All values in the table come from PBEsol calculations in the unnamed plane-wave code, and they cover the Fermi velocity, electron mean free path at 300 K and mean nearest-neighbour distance of 17 crystals that contain tungsten.

```
crystal           mean Fermi velocity (×10⁵ m/s)  electron mean free path at 300 K (nm)  mean nearest-neighbour distance (Å)
WMoGe (R3m)                                  3.4                                    2.7                                 2.66
NbWC2 (Imm2)                                 3.4                                    4.1                                 2.19
TiWC2 (P-4m2)                                4.8                                    4.6                                 2.01
TaWN2 (Imm2)                                 5.6                                    5.3                                 2.19
TiW2 (CdI2 type)                             3.8                                    5.5                                 2.71
AlCuWMo (F-43m)                              5.1                                    5.6                                 2.65
Ta3W (Fm-3m)                                 6.4                                    6.0                                 2.81
Nb2W (P-3m1)                                 5.0                                    7.2                                 2.79
RuW (Cmmm)                                   4.7                                   11.5                                 2.62
NbW (Cmme)                                   6.3                                   12.1                                 2.73
IrW (P4/mmm)                                 8.0                                   12.8                                 2.75
WMo (CsCl type)                              6.4                                   14.2                                 2.72
WMo (P2_1/m)                                 7.4                                   14.7                                 2.72
WMo (Cmmm)                                   7.8                                   15.0                                 2.72
W2Mo (CdI2 type)                             7.9                                   15.4                                 2.72
NbW (CsCl type)                              8.4                                   17.6                                 2.78
WGe (WC type)                                4.9                                   18.5                                 2.56
```

On the whole, the Fermi velocity rises with the electron mean free path at 300 K in this table. WGe and IrW go the other way. The electron mean free path at 300 K is 18.5 nm for WGe and 12.8 nm for IrW, so longer for WGe, but the Fermi velocity of WGe is lower, 4.9 ×10⁵ m/s against 8.0 ×10⁵ m/s.